# Crystals of four elements: volume per atom, elastic constant C33 and shear modulus

This table holds calculated volume per atom, elastic constant C33 and shear modulus for 9 crystals of four elements. The method is PET-OMat-S, and the program is UPET 0.3.1.

```
crystal             volume per atom (Å³)  C33 (GPa)  shear modulus (GPa)
KMnRuAs2 (I-4m2)                  21.639      47.46                   22
Al3CuAs2S2 (P-4m2)                21.008     100.25                   38
Cr2BiAsO6 (R3)                    12.621     126.23                   54
AlGaAuP3 (P3m1)                   21.116     136.61                   28
Al4SbAsP2 (R3m)                   23.616     137.10                   36
Sc2FeBiO6 (R3)                    12.520     184.31                   63
Al4Ni3Cu2Ru (P3m1)                13.861     268.27                   45
Ta2CoNiSi2 (R3m)                  14.969     312.33                   92
KGdMo2O6 (P4/mmm)                 13.136     344.74                   51
```

The shear modulus ranges from 22 GPa for KMnRuAs2 up to 92 GPa for Ta2CoNiSi2. Crystals with a larger volume per atom mostly have a lower shear modulus. Ta2CoNiSi2 and Cr2BiAsO6 go against this. Ta2CoNiSi2 has the larger volume per atom, 14.969 Å³ to 12.621 Å³, while its shear modulus of 92 GPa is higher than the 54 GPa of Cr2BiAsO6. Of the crystals here, 4 contain aluminium. The shear modulus averages 37 GPa among them and 56 GPa among the rest.